For 7 crystals that contain silicon the calculated minimum direct gaps are given below. The calculations used evGW0@r2SCAN and were run in VASP. These calculations start from structures relaxed earlier with PBEsol. The mean atomic masses were worked out from the formulas alone.

| crystal | structure | minimum direct gap (eV) | mean atomic mass (u) |
|---|---|---|---|
| SiC2N4 | Pn-3m | 6.3 | 15 |
| SiO2 | P4_12_12 | 9.2 | 20 |
| Si5GeN8 | I-4 | 6.1 | 23 |
| ZrSi5N8 | I-4 | 5.0 | 25 |
| Si5SnN8 | I-4 | 5.5 | 27 |
| Si3Ge3N8 | R3 | 5.3 | 30 |
| HfSi5N8 | I-4 | 5.2 | 31 |

- The largest minimum direct gap in the table belongs to SiO2 (9.2 eV), the smallest to ZrSi5N8 (5.0 eV).
- Crystals with a higher mean atomic mass tend to have a smaller minimum direct gap, though not in every case.
- The tendency does not hold for Si3Ge3N8 and ZrSi5N8. Although Si3Ge3N8 has the higher mean atomic mass, 30 u compared with 25 u, its minimum direct gap of 5.3 eV is larger than the 5.0 eV of ZrSi5N8.